## Calculated minimum direct gaps for crystals of space group P4/nmm that contain fluorine

This entry lists 16 crystals of space group P4/nmm that contain fluorine together with their minimum direct gaps, which I obtained from G0W0@PBE calculations in VASP. The crystal structures were relaxed beforehand with PBEsol, not with the method used here. Unlike the other columns, the mean atomic mass needs no calculation, since the formula fixes it.

| crystal | mean atomic mass (u) | minimum direct gap (eV) |
|---|---|---|
| BaCdBiF | 119 | 0.666 |
| PbClF | 87 | 4.822 |
| SrIF | 78 | 6.557 |
| BaCdPF | 75 | 1.875 |
| BaZnAsF | 74 | 0.901 |
| BaClF | 64 | 7.922 |
| LaSF | 63 | 2.675 |
| SrBrF | 62 | 7.691 |
| CaIF | 62 | 6.616 |
| LaOF | 58 | 7.979 |
| SrZnPF | 51 | 1.728 |
| BaSrF4 | 50 | 9.880 |
| SrClF | 47 | 8.669 |
| CaBrF | 46 | 7.678 |
| SrCaF4 | 34 | 10.351 |
| CaClF | 32 | 8.974 |

SrCaF4 has the largest minimum direct gap in the table, 10.351 eV, and BaCdBiF the smallest, 0.666 eV. There is a tendency for the mean atomic mass to be lower in crystals whose minimum direct gap is larger, but it does not hold for every pair. An exception I find is BaClF, whose minimum direct gap (7.922 eV) is larger than that of SrZnPF (1.728 eV) while its mean atomic mass (64 u) is higher than that of SrZnPF (51 u).